### Minimum direct gap, electron affinity, surface energy and mean nearest-neighbour distance for a set of films with (100) faces that contain sulfur

Below are calculated values of the minimum direct gap, electron affinity, surface energy and mean nearest-neighbour distance for 12 films with (100) faces that contain sulfur. The method is PBEsol, and the program is GPAW 26.7.0.

```
crystal          crystal structure    film  minimum direct gap (eV)  electron affinity (eV)  surface energy (J/m²)  mean nearest-neighbour distance (Å)
VBS4(100)                      I-4   5.0 Å                    0.427                   5.451                 -0.026                               1.9808
In2TeS(100)                 Pmn2_1   4.2 Å                    1.158                   4.393                  0.150                               2.6531
AgBiSCl2(100)                 Cmcm   8.0 Å                    1.575                   4.339                  0.271                               2.5724
GePbSeS(100)                Pmn2_1   8.0 Å                    0.840                   3.814                  0.278                               2.5810
Cd2HgSe2S(100)                Imm2   8.5 Å                    1.087                   4.564                  0.308                               2.5415
BaSeS3(100)                 P2_1/m  16.3 Å                    1.065                   3.713                  0.318                               2.3983
LiGaSeS(100)                Pmn2_1   5.8 Å                    2.048                   3.962                  0.368                               2.3287
Cd2SeS(100)                 Pmn2_1   8.4 Å                    1.505                   4.337                  0.372                               2.5009
Pb6TeSe2S3(100)               C2/m  19.2 Å                    0.148                   4.215                  0.432                               2.8722
Zn2SeS(100)                 Pmn2_1   5.8 Å                    2.532                   3.523                  0.442                               2.2999
BPS4(100)                      I-4   7.9 Å                    2.187                   3.532                  0.593                               1.9354
BaZnSO(100)                   Cmcm   7.8 Å                    1.982                   2.570                  0.774                               2.2114
```

The electron affinity and the surface energy tend to move in opposite directions. Where the electron affinity is larger, the surface energy is mostly lower. Cd2SeS(100) and GePbSeS(100) go against this tendency. The electron affinity of Cd2SeS(100) is larger, 4.337 eV against 3.814 eV. Yet its surface energy is higher, 0.372 J/m² against 0.278 J/m².